A table of density and volume per atom for elemental crystals

This table brings together 7 elemental crystals and their density and volume per atom. The numbers come from PBE calculations run in VASP 6.6.1.

| crystal | density (g/cm³) | volume per atom (Å³) |
|---|---|---|
| Ca (Fmmm) | 1.55 | 42.9 |
| I (Pm-3m) | 5.09 | 41.4 |
| Ge (P3_212) | 6.02 | 20.0 |
| Re (Pm-3m) | 18.14 | 17.1 |
| Pt (Pm-3n) | 20.00 | 16.2 |
| Tc (fcc) | 11.12 | 14.5 |
| Co (P4/mmm) | 7.57 | 12.9 |

As a rule of thumb, the volume per atom tends to be smaller where the density is higher. There are exceptions. Not every crystal fits, though. Re has a higher density than Co (18.14 g/cm³ against 7.57 g/cm³), yet a larger volume per atom (17.1 Å³ against 12.9 Å³). For Re, the mean atomic mass is 186.21 u, while for Co it is 58.93 u. That difference explains why Re is denser than Co despite its larger volume per atom, since density is the mean atomic mass divided by the volume per atom. Looking down the volume per atom column, the largest value belongs to Ca (42.9 Å³) and the smallest to Co (12.9 Å³). In general, PBE gives slightly too large volumes and therefore slightly too low densities.